This brief covers 11 oxygen interstitials in crystals that contain silicon. The gap between filled and empty levels and defect formation energy in the table come from my PBEsol calculations in Quantum ESPRESSO 7.5.

```
crystal         crystal structure                                                                   defect  gap between filled and empty levels (eV)  defect formation energy (eV)
Si                           R-3m  O interstitial, −2% biaxial strain in the (111) plane, cell of 33 atoms                                       0.4                         -2.61
ZrSiC2                        R3m                                         O interstitial, cell of 29 atoms                                       0.9                         -2.56
Si2GeSn3                     P3m1                                         O interstitial, cell of 25 atoms                                       0.1                         -2.28
SiC                        P6_3mc                                         O interstitial, cell of 49 atoms                                       1.4                          0.89
SiGe5N8                       I-4                                         O interstitial, cell of 29 atoms                                       1.8                          0.91
Si3Ge3N8                      P-6                                         O interstitial, cell of 29 atoms                                       3.0                          1.12
Sr3TaAl3Si2O14               P321                                         O interstitial, cell of 47 atoms                                       4.3                          1.19
Si2GeN4                    P2_1/m                                         O interstitial, cell of 29 atoms                                       3.4                          1.25
Si3GeO8                        C2                                         O interstitial, cell of 25 atoms                                       3.9                          1.71
SiGeO4                     C222_1                                         O interstitial, cell of 25 atoms                                       3.5                          1.76
Si3N4                      P6_3/m                                         O interstitial, cell of 29 atoms                                       3.5                          2.06
```

For gap between filled and empty levels, the range runs from 0.1 eV for the O interstitial in Si2GeSn3 up to 4.3 eV for the O interstitial in Sr3TaAl3Si2O14. The defect formation energy and the gap between filled and empty levels tend to rise together in this table. I note an exception in the O interstitial in SiGeO4 and the O interstitial in Sr3TaAl3Si2O14. The defect formation energy is 1.76 eV for the O interstitial in SiGeO4 and 1.19 eV for the O interstitial in Sr3TaAl3Si2O14, and the gap between filled and empty levels is 3.5 eV and 4.3 eV, so the gap between filled and empty levels of the O interstitial in SiGeO4 is smaller. The 3 crystals that contain oxygen have a mean gap between filled and empty levels of 3.9 eV. The others average 1.8 eV.

Defect energies are for neutral defects, with atoms exchanged with the pure elements.